## Table of lattice parameter a, electronic permittivity and density for crystals of the CsCl type

For each of 8 crystals of the CsCl type, the table gives the lattice parameter a, electronic permittivity and density as calculated with PBEsol in Quantum ESPRESSO.

```
crystal  a (Å)  electronic relative permittivity  density (g/cm³)
LiCl     3.229                               3.2              2.1
AgCl     3.330                               6.3              6.4
LiBr     3.464                               3.8              3.5
NaBr     3.666                               3.2              3.5
KCl      3.726                               2.7              2.4
KBr      3.921                               3.0              3.3
NaI      3.987                               3.9              3.9
KI       4.215                               3.4              3.7
```

On the whole, a higher electronic permittivity goes with a higher density. LiCl is an exception: its electronic permittivity is higher than that of KBr (3.2 against 3.0), yet its density is lower (2.1 g/cm³ against 3.3 g/cm³).